Results for sheets that contain titanium: layer spacing and energy above the bulk

The following table contains 12 sheets that contain titanium. For each, the layer spacing and energy above the bulk were computed with PBE+D3(BJ) in GPAW 26.7.0.

| crystal | form | layer spacing (Å) | energy above the bulk (J/m²) |
|---|---|---|---|
| TiPtTe3S | 2 layers | 6.14 | 0.613 |
| TiTeS | 3 layers | 6.12 | 0.579 |
| TiMoS4 | 2 layers | 5.85 | 0.594 |
| ZrTiSe2S2 | 2 layers | 5.83 | 0.507 |
| TiBrO | 2 layers | 8.00 | 0.370 |
| Hf2TiSnS8 | 2 layers | 5.76 | 0.409 |
| Ti2AsPCl2 | 2 layers | 5.90 | 0.439 |
| TiS3 | 2 layers | 8.64 | 0.467 |
| ZrTiP2Cl2 | 2 layers | 7.29 | 0.331 |
| TiS2 | 4 layers | 5.57 | 0.565 |
| Ti3SnSe8 | 2 layers | 5.95 | 0.496 |
| ZrTiSe4 | 2 layers | 5.99 | 0.535 |

The energy above the bulk ranges from 0.331 J/m² for ZrTiP2Cl2 to 0.613 J/m² for TiPtTe3S. For the crystals listed, the layer spacing gives no reliable indication of the energy above the bulk.